Here we look at 16 crystals of space group F-43m. Their mean nearest-neighbour distance and formation energy, given in the table, come from calculations with PBEsol carried out in VASP. The mean atomic mass in the table is not a result of the calculations but follows directly from the formula.

| crystal | mean nearest-neighbour distance (Å) | mean atomic mass (u) | formation energy (eV/atom) |
|---|---|---|---|
| Zn2CdSn | 2.96 | 90 | 0.197 |
| TiAlCuW | 2.66 | 81 | 0.095 |
| MnNiPtGe | 2.59 | 95 | -0.228 |
| ZrNi4Ag | 2.51 | 72 | -0.376 |
| GdMgNi4 | 2.57 | 69 | -0.385 |
| HfAl2Ru | 2.72 | 83 | -0.490 |
| Rb8GeSnS8 | 2.75 | 63 | -0.970 |
| CsRbAgAsCl6 | 2.73 | 61 | -1.249 |
| CsRbTlSbCl6 | 2.92 | 76 | -1.389 |
| Mn4FeCuO8 | 1.93 | 33 | -1.516 |
| GaBSF4 | 1.83 | 27 | -1.695 |
| MgSc4CdS8 | 2.50 | 41 | -1.705 |
| LiLu4GaS8 | 2.43 | 74 | -1.759 |
| CsRbKCrF6 | 2.22 | 42 | -2.832 |
| NaLaTiNbO6 | 2.11 | 40 | -2.991 |
| NaLaTiTaO6 | 2.12 | 49 | -3.025 |

Of all the crystals in the table, Zn2CdSn has the largest mean nearest-neighbour distance, 2.96 Å, and GaBSF4 the smallest, 1.83 Å. The mean nearest-neighbour distance and the mean atomic mass tend to rise together: where the mean nearest-neighbour distance is larger, the mean atomic mass is usually higher too. Rb8GeSnS8 and MnNiPtGe go against this tendency. Rb8GeSnS8 has the larger mean nearest-neighbour distance (2.75 Å against 2.59 Å), yet its mean atomic mass is lower: 63 u against 95 u.